Below are the work function and density of states near the Fermi level of 8 films with (100) faces. All values were calculated with r2SCAN in VASP. All structures had first been relaxed with PBEsol.

```
crystal        crystal structure                    film  work function (eV)  DOS within 0.2 eV of the Fermi level (states/eV per atom)
Zr4CuAg(100)                C2/m                  22.7 Å                3.80                                                       0.88
Zr4ZnPt(100)                C2/m                  10.9 Å                3.90                                                       1.09
Hf3Ge2(100)               P4/mbm                   7.1 Å                3.94                                                       0.98
Ti3Al2Ga(100)                  –  8 Å, Al at the surface                4.02                                                       1.08
NbSiAs(100)               P4/nmm                   7.0 Å                4.50                                                       0.53
SbSe3(100)                P4/mmm                   8.7 Å                4.61                                                       0.44
CoSbS(100)                Pmn2_1                   8.9 Å                4.89                                                       0.55
NiRhAs(100)               P4/nmm                   8.9 Å                4.92                                                       0.50
```

Crystals with a higher density of states near the Fermi level mostly had a smaller work function. Ti3Al2Ga(100) and Zr4CuAg(100) went against this. Ti3Al2Ga(100) had the higher density of states near the Fermi level, 1.08 states/eV per atom against 0.88 states/eV per atom, but its work function, 4.02 eV, was larger than the 3.80 eV of Zr4CuAg(100).